### Comparing crystals of two elements by mean nearest-neighbour distance and Young's modulus

Below you will find 8 crystals of two elements. Their mean nearest-neighbour distance and Young's modulus were calculated with PET-OMat-S, and UPET 0.3.1 was the program used. Unlike the other columns, the mean atomic mass comes from the formula alone, not from the calculations.

```
crystal           mean nearest-neighbour distance (Å)  mean atomic mass (u)  Young's modulus (GPa)
CrN (I4/mmm)                                    2.064                    33                 330.18
Si7C (P-43m)                                    2.137                    26                 161.52
FeSi2 (fluorite)                                2.339                    37                 130.42
ZrO2 (I4_1/amd)                                 2.083                    41                 120.28
Al2Co (Fddd)                                    2.422                    38                 116.54
GaP (R-3m)                                      2.312                    50                 113.75
SiSb (rock salt)                                2.819                    75                  69.33
YSi2 (P6/mmm)                                   2.609                    48                  33.80
```

Next, compare Young's modulus and mean atomic mass. In this table, a higher Young's modulus usually goes along with a lower mean atomic mass. Exceptions do occur, such as CrN compared with Si7C. With 330.18 GPa against 161.52 GPa, CrN has the higher Young's modulus, but its mean atomic mass (33 u) is higher than that of Si7C (26 u).